Crystals that contain sulfur and their calculated longitudinal speed of sound and maximum zone-centre phonon frequency without LO shift

For 9 crystals that contain sulfur the table gives longitudinal speed of sound and maximum zone-centre phonon frequency without LO shift. The numbers were calculated with MACE-MPA-0, run in MACE.

| crystal | longitudinal speed of sound (km/s) | max. phonon at Γ, no LO shift (cm⁻¹) |
|---|---|---|
| KFe2S6 (Fd-3m) | 4.359 | 358.51 |
| Mn2CdSe2S (Imm2) | 3.740 | 270.49 |
| Zr2HfWS8 (C2/m) | 3.819 | 327.17 |
| SiGeS4 (P2_1) | 4.159 | 454.83 |
| Fe2GeSeS2 (Pc) | 6.051 | 352.59 |
| HfVS4 (Pc) | 3.942 | 332.93 |
| NaLiAl2S4 (C222_1) | 5.204 | 466.86 |
| Mg2Cd6Se5S3 (Cm) | 3.733 | 330.19 |
| B2CS (I-42d) | 11.143 | 716.16 |

A higher maximum zone-centre phonon frequency without LO shift usually comes with a higher longitudinal speed of sound here, with some exceptions. Take SiGeS4 and Fe2GeSeS2: the maximum zone-centre phonon frequency without LO shift is higher for SiGeS4 (454.83 cm⁻¹ against 352.59 cm⁻¹), but the longitudinal speed of sound is lower (4.159 km/s against 6.051 km/s).